The table lists 9 films that contain arsenic. For each one it gives the mean nearest-neighbour distance and surface energy. All values were calculated with PET-OMat-S in UPET.

```
crystal            crystal structure    film  mean nearest-neighbour distance (Å)  surface energy (J/m²)
Al3GaSb3As(11-20)                R3m   8.6 Å                                 2.60                    0.5
NbAs(100)                     I4_1md   6.9 Å                                 2.58                    2.1
Al2InAs3(010)                   Imm2   6.2 Å                                 2.50                    0.7
AlGaInAs3(010)                    Cm   4.1 Å                                 2.47                    0.5
GaInAsP(010)                      Pm  10.2 Å                                 2.45                    0.5
Al2Ga3As5(11-20)                 R3m   4.0 Å                                 2.42                    0.5
Ga5SbAs2P2(100)                I-4m2   4.0 Å                                 2.40                    0.4
Ga3AsP2(010)                      Cm   5.8 Å                                 2.38                    0.7
NiAs2(010)                      Pnnm  11.5 Å                                 2.34                    0.9
```

Knowing the mean nearest-neighbour distance of a crystal in this table tells you little about its surface energy. At the top for mean nearest-neighbour distance stands Al3GaSb3As(11-20), with 2.60 Å. At the bottom stands NiAs2(010), with 2.34 Å.